### Results for crystals that contain germanium (band gap and effective hole mass)

What follows are calculated band gap and effective hole mass for 9 crystals that contain germanium. I did the calculations in Quantum ESPRESSO at the LDA level. The structures themselves come from an earlier relaxation with PBE. The mean atomic mass I list is simply worked out from the formula of each crystal.

```
crystal         structure  band gap (eV)  hole mass (mₑ)  mean atomic mass (u)
CaHgGeSe3             P-6          0.620            0.77                    92
TiPtGe       half-Heusler          0.839            0.63                   105
ZrPtGe       half-Heusler          1.188            0.36                   120
HfSi2GeO8           I-4m2          1.215            2.08                    36
Hf3Ge3N8              P-6          1.345            1.28                    62
Si2GePbN4O2            P1          1.483            2.22                    42
SiGe3O8                C2          3.480            2.86                    31
ZrHfGe2O8           I-4m2          3.986            2.34                    45
Hf2SiGeO8             I-4          4.327            1.48                    49
```

Where the effective hole mass is larger, the mean atomic mass is mostly lower. ZrHfGe2O8 and HfSi2GeO8 don't fit the trend. Although ZrHfGe2O8 has the larger effective hole mass (2.34 mₑ versus 2.08 mₑ), its mean atomic mass is higher: 45 u against 36 u.

With LDA, calculated band gaps tend to come out smaller than measured ones.